Calculated mean nearest-neighbour distance and surface energy for films with (111) faces

We ran PET-OMat-S calculations in UPET on 14 films with (111) faces, and the table shows the resulting mean nearest-neighbour distance and surface energy.

```
crystal,crystal structure,film,mean nearest-neighbour distance (Å),surface energy (J/m²)
Pd(111),fcc,6.7 Å,2.785,1.280
Co(111),fcc,4.1 Å,2.400,2.030
Cu(111),fcc,16.5 Å,2.551,1.422
GaFe3(111),Cu3Au type,4.2 Å,2.472,1.780
Th3Na(111),Cu3Au type,5.7 Å,3.391,0.738
PdSb2(111),Pa-3,7.5 Å,2.734,0.739
NiAg3(111),Cu3Au type,9.2 Å,2.749,0.904
Ti(111),fcc,9.5 Å,2.813,1.574
FePd3(111),Cu3Au type,8.8 Å,2.647,1.435
Co3Ag(111),Cu3Au type,4.3 Å,2.411,1.363
In2Au(111),antifluorite,15.1 Å,2.875,0.453
FePt3(111),Cu3Au type,8.9 Å,2.687,1.591
Mg2Sn(111),antifluorite,11.8 Å,2.894,0.432
PdPt3(111),Cu3Au type,6.9 Å,2.782,1.501
```

- There is a general tendency for the mean nearest-neighbour distance to be smaller in crystals whose surface energy is higher, with some exceptions.
- The tendency does not hold for Ti(111) and PdSb2(111). Although the surface energy of Ti(111) is higher (1.574 J/m² against 0.739 J/m²), its mean nearest-neighbour distance is larger than that of PdSb2(111) (2.813 Å against 2.734 Å).
- A further exception is found in FePt3(111) and Co3Ag(111), where FePt3(111) has the higher surface energy of the two (1.591 J/m² versus 1.363 J/m²) while its mean nearest-neighbour distance (2.687 Å) is larger than that of Co3Ag(111) (2.411 Å).
- Looking at the surface energy, the values span from 0.432 J/m² for Mg2Sn(111) to 2.030 J/m² for Co(111).
- Splitting the table helps here: the 3 crystals that contain iron reach a mean surface energy of 1.602 J/m², and the remaining ones 1.131 J/m².